This table gives calculated values of density and volume per atom for 16 crystals of space group C2/m. The calculations were done with LDA in VASP 6.6.1. Unlike the other columns, the mean atomic mass is simply worked out from the formula of each crystal.

```
crystal,density (g/cm³),volume per atom (Å³),mean atomic mass (u)
Bi,10.9,31.82,208.98
W3Mo2,16.1,15.36,148.68
ZrHf3Se8,7.3,23.70,104.87
InSe,6.5,24.74,96.90
Hf2CN,13.7,11.57,95.75
Ge4Te2SeS,6.1,22.43,82.09
TaNbAl2Se8,6.3,20.96,79.97
HfSn3O8,7.6,12.00,55.22
Y6AlInN8,6.3,13.05,49.21
Hf2SiGeO8,7.9,10.29,48.81
HfGe3O8,7.3,9.92,43.70
TiNbAl6,4.1,15.29,37.83
KYAl8,2.8,20.42,34.39
HfSi3O8,6.2,8.73,32.56
ScAlO3,3.9,10.10,23.99
Li2CuO2,3.9,9.25,21.88
```

There is a tendency here: the higher the mean atomic mass, the higher the density. It does not hold for every pair. Compared with HfGe3O8, Ge4Te2SeS has the higher mean atomic mass (82.09 u against 43.70 u), yet its density of 6.1 g/cm³ is lower than the 7.3 g/cm³ of HfGe3O8. The volume per atom explains this result. For Ge4Te2SeS it is 22.43 Å³, and for HfGe3O8 it is 9.92 Å³. As density is mean atomic mass divided by volume per atom, the roomier packing of Ge4Te2SeS makes it the less dense crystal, despite its heavier atoms. Averaged over the 5 crystals that contain aluminium, the density is 4.7 g/cm³, compared with 8.5 g/cm³ for the remaining crystals. The highest density in this table is that of W3Mo2, 16.1 g/cm³, while the lowest is that of KYAl8, 2.8 g/cm³.

These results do not show whether each crystal can be made in practice, and some of them are known only on paper.